## Crystals that contain sulfur: band gaps

The table lists the calculated band gaps of 14 crystals that contain sulfur, obtained with MS2 in GPAW 26.7.0. Structural relaxation preceded the calculations and was done with HSE06. Mean atomic mass is fixed by the formula and needs no calculation.

```
crystal	band gap (eV)	mean atomic mass (u)
Al3CuP2S2 (P-4m2)	1.38	33.8
CaS2 (Immm)	0.85	34.7
Al2CuAsS2 (I-4m2)	1.19	42.8
GaBiSO6 (P312)	2.78	45.2
Cu2ZnSnS4 (I-4)	0.42	54.9
CdCu2SiSe2S2 (Fmm2)	0.95	61.2
TiCu2HgS4 (I-42m)	0.47	63.0
BaS2 (Immm)	1.55	67.2
La2TaNbS8 (C2)	0.84	67.3
Ga2CuAgTe2S2 (C2)	0.59	78.8
Ga2CuAgTe2SeS (P1)	0.51	84.6
Ag2HgGeSe2S2 (Fmm2)	0.18	88.9
AgHgSCl (Pmma)	1.61	94.0
AgHgSI (Pmma)	1.52	116.9
```

Across the table, mean atomic mass does not follow band gap in any evident way. The band gap of BaS2 (1.55 eV) is close to that of AgHgSI (1.52 eV), while the mean atomic mass is 67.2 u and 116.9 u respectively. Among these crystals the band gap is largest for GaBiSO6 (2.78 eV) and smallest for Ag2HgGeSe2S2 (0.18 eV). The mean band gap is 0.55 eV for the 3 crystals that contain selenium and 1.20 eV for the remainder.